## Lattice parameter a and shear modulus for crystals of the NiAs type

The following 17 crystals of the NiAs type are listed with their lattice parameter a and shear modulus, as calculated in MACE with MACE-MPA-0.

| crystal | a (Å) | shear modulus (GPa) |
|---|---|---|
| CoRu | 2.6370 | 127.70 |
| GaAs | 3.7489 | 24.06 |
| TaC | 3.0586 | 162.23 |
| PtPb | 4.3684 | 26.59 |
| TiAl | 2.8723 | 51.46 |
| AlRu | 2.8822 | 70.90 |
| AlN | 2.8469 | 232.01 |
| SmY | 3.6288 | 25.28 |
| NbSe | 3.3688 | 84.96 |
| ZnS | 3.5913 | 16.54 |
| LaAs | 4.2961 | 35.20 |
| NiTe | 4.0231 | 35.33 |
| TaN | 2.9507 | 168.16 |
| NiSb | 3.9828 | 57.28 |
| TaAs | 3.4006 | 111.08 |
| PbS | 4.1754 | 21.56 |
| NiS | 3.4262 | 28.49 |

PtPb has the largest lattice parameter a in the table (4.3684 Å), CoRu the smallest (2.6370 Å). Lattice parameter a and shear modulus tend to move in opposite directions: where lattice parameter a is larger, shear modulus is mostly lower. LaAs and ZnS depart from this. The lattice parameter a of LaAs is larger (4.2961 Å against 3.5913 Å), but its shear modulus is higher (35.20 GPa against 16.54 GPa). TiAl and AlN have nearly the same lattice parameter a (2.8723 Å and 2.8469 Å) but clearly different shear moduli (51.46 GPa and 232.01 GPa). The 3 crystals that contain aluminium have a mean lattice parameter a of 2.8671 Å, the others one of 3.6183 Å.